## Mean nearest-neighbour distance and formation energy of crystals of space group R-3m that contain arsenic: calculated values

We calculated the mean nearest-neighbour distance and formation energy of 14 crystals of space group R-3m that contain arsenic using PET-OMat-S as implemented in UPET 0.3.1. The table below collects the values. No calculation was needed for the mean atomic mass, which followed from each formula.

| crystal | mean nearest-neighbour distance (Å) | formation energy (eV/atom) | mean atomic mass (u) |
|---|---|---|---|
| Sr10As5Br4Cl | 3.1549 | -1.660 | 80 |
| Mg6SbAs3 | 2.6948 | -0.400 | 49 |
| K4BeAs2 | 2.8352 | -0.417 | 45 |
| Ca10As5Br4Cl | 2.9839 | -1.624 | 57 |
| Rh4SbAs | 2.4943 | -0.366 | 101 |
| Rh4PbAs | 2.4860 | -0.054 | 116 |
| K4ZnAs2 | 2.9451 | -0.460 | 53 |
| Mg6BiAs3 | 2.7006 | -0.352 | 58 |
| Al4As3 | 2.6077 | -0.138 | 48 |
| Os6GeAs | 2.5484 | 0.585 | 161 |
| AgAsSe2 | 2.7697 | -0.067 | 85 |
| NaAsSe2 | 2.8099 | -0.508 | 64 |
| SrCu4As2 | 2.5577 | -0.344 | 70 |
| Ba10As5Br4Cl | 3.3389 | -1.681 | 105 |

Crystals with a higher formation energy mostly had a smaller mean nearest-neighbour distance. One exception was AgAsSe2 compared with Rh4SbAs. Its formation energy was higher, at -0.067 eV/atom versus -0.366 eV/atom, but its mean nearest-neighbour distance, at 2.7697 Å, was larger than the 2.4943 Å of Rh4SbAs. At one end of the range was Ba10As5Br4Cl, with a mean nearest-neighbour distance of 3.3389 Å. At the other was Rh4PbAs, with 2.4860 Å.